Table of density and mean nearest-neighbour distance, crystals that contain tungsten

This table holds calculated density and mean nearest-neighbour distance for 8 crystals that contain tungsten. The method was PET-OMAD-S, and the program was UPET.

| crystal | density (g/cm³) | mean nearest-neighbour distance (Å) |
|---|---|---|
| W2SiGeO8 (Pmmm) | 8.2 | 1.8769 |
| AlWN2 (P3m1) | 9.0 | 1.8931 |
| VMn4Cr2W (R-3m) | 10.1 | 2.4121 |
| Sr2CuWSe6 (Fm-3m) | 6.2 | 2.6543 |
| TiW3 (C2/m) | 15.9 | 2.6956 |
| Hf3W3Sb2 (R32) | 15.1 | 2.7058 |
| ZrHfV2W2 (Pmma) | 12.1 | 2.7603 |
| ScTi6W (P-6m2) | 6.3 | 2.8488 |

Plotted against the density, the mean nearest-neighbour distance shows no clear pattern. The density is highest for TiW3 and lowest for Sr2CuWSe6. The two values are 15.9 g/cm³ and 6.2 g/cm³.